Calculated values of change in volume per atom and distance to the site's neighbours are given below for 7 point defects in crystals that contain selenium. All were obtained with PET-MAD-S 1.6 using UPET 0.3.1.

| crystal | crystal structure | defect | change in volume (%) | mean distance to neighbours (Å) |
|---|---|---|---|---|
| ZnSe | Imm2 | P-doped, −0.75% biaxial strain in the (110) plane, cell of 32 atoms | -0.3 | 2.29 |
| Cd2SeS | P-4m2 | As-doped, cell of 32 atoms | 0.9 | 2.56 |
| HgCdSe2 | P3m1 | 25% In | 0.1 | 2.64 |
| Zr2FeRuSe2 | R3m | 12.5% As | 0.2 | 2.80 |
| InCuSe2 | I-42d | 12.5% Cd | -0.2 | 2.63 |
| CdPb4SeS4 | Cm | 8.33% P | -0.3 | 2.86 |
| Zn2SeS | P3m1 | 16.7% Cl | 0.8 | 2.52 |

The distance to the site's neighbours ranges from 2.29 Å for P-doped ZnSe to 2.86 Å for CdPb4SeS4 with 8.33% P. For these crystals, the change in volume per atom cannot be judged from the distance to the site's neighbours, as no clear trend is seen.